**Gap between filled and empty levels and maximum atomic spin moment for point defects in crystals that contain bromine**

The table below lists the gap between filled and empty levels and maximum atomic spin moment of 8 point defects in crystals that contain bromine, all calculated with PBE in VASP 6.6.1. The structures were not relaxed with the same method: that step was done earlier with PBEsol.

| crystal | crystal structure | defect | gap between filled and empty levels (eV) | max. spin moment of an atom (μB) |
|---|---|---|---|---|
| Rb2IBr | P4/mmm | Se-doped, cell of 32 atoms | 0.0 | 0.48 |
| Cs6BrCl5 | Cmmm | 10% Se | 0.0 | 0.48 |
| Ba2BrClF2 | P4mm | Se-doped, cell of 24 atoms | 0.3 | 0.48 |
| PbBrF | P4/nmm | S-doped, cell of 24 atoms | 0.3 | 0.45 |
| CsBrF4 | Immm | F vacancy (site 1 of 3), cell of 23 atoms | 1.0 | 0.41 |
| BaSrBrN | R3m | C-doped, cell of 28 atoms | 0.3 | 0.31 |
| Ba2CuBrO2 | R-3m | Ba vacancy, cell of 23 atoms | 0.1 | 0.26 |
| Cs3RbI2Br2 | R-3m | I vacancy, cell of 31 atoms | 0.0 | 0.01 |

Averaged over the 3 crystals that contain fluorine, the maximum atomic spin moment is 0.45 μB, against 0.31 μB for the remaining crystals. For this set, the gap between filled and empty levels and the maximum atomic spin moment appear to be unrelated.